**Calculated band gap and mean nearest-neighbour distance of crystals of space group Cm**

The table below contains 10 crystals of space group Cm, together with their band gap and mean nearest-neighbour distance as calculated in Quantum ESPRESSO 7.5 with PBEsol.

```
crystal      band gap (eV)  mean nearest-neighbour distance (Å)
MgHg3Te4               0.0                                2.809
Mg4Te3S                1.8                                2.620
Zn2Cd2TeSe3            0.3                                2.531
Ta3Nb2P5               0.0                                2.518
Al4InSb2As3            0.9                                2.515
ZnPbS2                 1.0                                2.406
Al2AsP                 1.3                                2.391
Ga4AsP3                1.3                                2.363
Nb3VC2N2               0.0                                2.144
ScGa2In3N6             0.8                                2.019
```

No clear connection between the band gap and the mean nearest-neighbour distance can be seen among these crystals. The mean nearest-neighbour distance is largest for MgHg3Te4, at 2.809 Å, and smallest for ScGa2In3N6, at 2.019 Å. Measured band gaps are usually larger than those calculated with PBEsol.